### Crystals of space group Pa-3: mean nearest-neighbour distance, bulk modulus and Young's modulus

I calculated the mean nearest-neighbour distance, bulk modulus and Young's modulus of 6 crystals of space group Pa-3 with r2SCAN+rVV10. The program used was the unnamed code. The results are collected in the table.

| crystal | mean nearest-neighbour distance (Å) | bulk modulus (GPa) | Young's modulus (GPa) |
|---|---|---|---|
| TaSe2 | 2.60 | 117.99 | 112 |
| VTe2 | 2.81 | 61.82 | 108 |
| CO2 | 1.16 | 12.67 | 15 |
| Te2C | 1.91 | 8.46 | 9 |
| Se2C | 1.69 | 7.92 | 10 |
| CS2 | 1.55 | 7.45 | 9 |

In most cases, a higher bulk modulus goes with a higher Young's modulus. The trend does not hold for Te2C and Se2C. Te2C has a bulk modulus of 8.46 GPa, while Se2C has 7.92 GPa. However, Te2C has a Young's modulus of 9 GPa, which is lower than the 10 GPa of Se2C. Of all crystals in the table, TaSe2 has the highest bulk modulus, at 117.99 GPa. CS2 has the lowest bulk modulus, at 7.45 GPa.